# Table of ionisation energy and mean nearest-neighbour distance for films that contain cadmium

The table lists the ionisation energy and mean nearest-neighbour distance of 13 films that contain cadmium. All values were calculated with PBE in Quantum ESPRESSO 7.5.

```
crystal,crystal structure,film,ionisation energy (eV),mean nearest-neighbour distance (Å)
Zn3CdO4(11-20),P3m1,8.4 Å,5.9,1.9755
CdSiO3(100),C2/m,20.2 Å,7.0,1.7604
Zn2Cd3Se3S2(010),Cm,4.2 Å,5.9,2.3907
ZnCdTe2(100),Pmn2_1,6.8 Å,5.5,2.6804
Ba3Cd2As4(010),C2/m,9.3 Å,3.1,2.8054
ZnCdO2(010),Cm,8.6 Å,5.7,2.0058
Cd4Se3S(010),Cm,4.3 Å,6.0,2.5463
Cd5Te3Se2(010),Cm,6.9 Å,5.4,2.7001
ZnCd2Se2S(010),Cm,6.3 Å,5.8,2.4420
MgZnCdO3(11-20),P3m1,6.7 Å,5.6,1.9635
Cd2TeSe(11-20),P3m1,6.8 Å,5.6,2.6835
CdTe(110),zinc blende,11.7 Å,5.3,2.8296
Cd3Te2S(100),I-4m2,9.1 Å,5.3,2.6795
```

Crystals with a larger mean nearest-neighbour distance mostly have a lower ionisation energy. There are exceptions. Compare Cd4Se3S(010) with MgZnCdO3(11-20). The mean nearest-neighbour distance is larger for Cd4Se3S(010) (2.5463 Å) than for MgZnCdO3(11-20) (1.9635 Å). Still, the ionisation energy of Cd4Se3S(010) is higher, at 6.0 eV against 5.6 eV. The ionisation energy ranges from 3.1 eV for Ba3Cd2As4(010) to 7.0 eV for CdSiO3(100).